Elastic constant C12, Poisson's ratio and transverse speed of sound for crystals that contain copper

We calculated the elastic constant C12, Poisson's ratio and transverse speed of sound of 12 crystals that contain copper. The method was PET-OMat-S, and the program was UPET 0.3.1. The results are in the table.

| crystal | C12 (GPa) | Poisson's ratio | transverse speed of sound (km/s) |
|---|---|---|---|
| Al3CoNiCu (P4mm) | 123.18 | 0.29 | 3.45 |
| Al2Co2Cu (R-3m) | 109.79 | 0.31 | 2.99 |
| CoNiCu (I4mm) | 78.79 | 0.31 | 2.93 |
| TaCuRhRu (P4mm) | 211.67 | 0.34 | 2.48 |
| Cu7Rh (Fm-3m) | 137.50 | 0.35 | 2.38 |
| LaCu2Si (R-3m) | 62.76 | 0.31 | 2.37 |
| AlCuAg (P3m1) | 91.28 | 0.37 | 2.08 |
| Hf2AlCu (P4/mmm) | 97.10 | 0.33 | 2.07 |
| Co2Cu2AsP (P4mm) | 155.94 | 0.42 | 1.79 |
| CdCuAgSnSe4 (I-4) | 43.57 | 0.35 | 1.70 |
| CuAu3Sn4 (P-3m1) | 58.50 | 0.35 | 1.49 |
| AlCoCu (half-Heusler) | 119.47 | 0.48 | 0.80 |

Of all the crystals, AlCoCu reached the highest Poisson's ratio: 0.48. Al3CoNiCu had the lowest Poisson's ratio: 0.29. A higher transverse speed of sound generally went with a lower Poisson's ratio. This was a tendency, not a strict rule. Compare Cu7Rh with Hf2AlCu. The transverse speed of sound of Cu7Rh was 2.38 km/s, that of Hf2AlCu was 2.07 km/s. The Poisson's ratio came to 0.35 and 0.33. So the Poisson's ratio of Cu7Rh was higher, against the tendency.